10 films with (110) faces. Columns: density of states near the Fermi level and work function. Values calculated with PBE, run in VASP.

```
crystal,crystal structure,film,DOS within 0.2 eV of the Fermi level (states/eV per atom),work function (eV)
Li9Al4(110),P-1,4.3 Å,0.437,2.97
LaNiSi(110),I4_1md,5.9 Å,0.831,3.30
Li(110),–,"7 Å, Li at the surface",0.528,3.34
Mo(110),bcc,4.5 Å,1.064,4.37
MnNi(110),P4/mmm,12.5 Å,0.578,4.57
Ir(110),fcc,6.8 Å,1.573,4.74
CoNiSiGe(110),Pmm2,4.5 Å,0.894,4.79
Al3CoNiPt(110),P4mm,4.1 Å,0.851,4.81
NiPtRu2(110),P4mm,5.7 Å,1.268,5.01
Pt4Ru(110),I4/mmm,5.9 Å,1.569,5.47
```

- Of all entries, Ir(110) has the highest density of states near the Fermi level and Li9Al4(110) the lowest (1.573 states/eV per atom and 0.437 states/eV per atom).
- Where the work function is larger, the density of states near the Fermi level is mostly higher too.
- Al3CoNiPt(110) vs Mo(110): the work function of Al3CoNiPt(110) is larger (4.81 eV vs 4.37 eV), its density of states near the Fermi level lower (0.851 states/eV per atom vs 1.064 states/eV per atom). Contrary to the trend.
- 3 crystals contain platinum. Their mean density of states near the Fermi level is 1.229 states/eV per atom, against 0.844 states/eV per atom for the rest.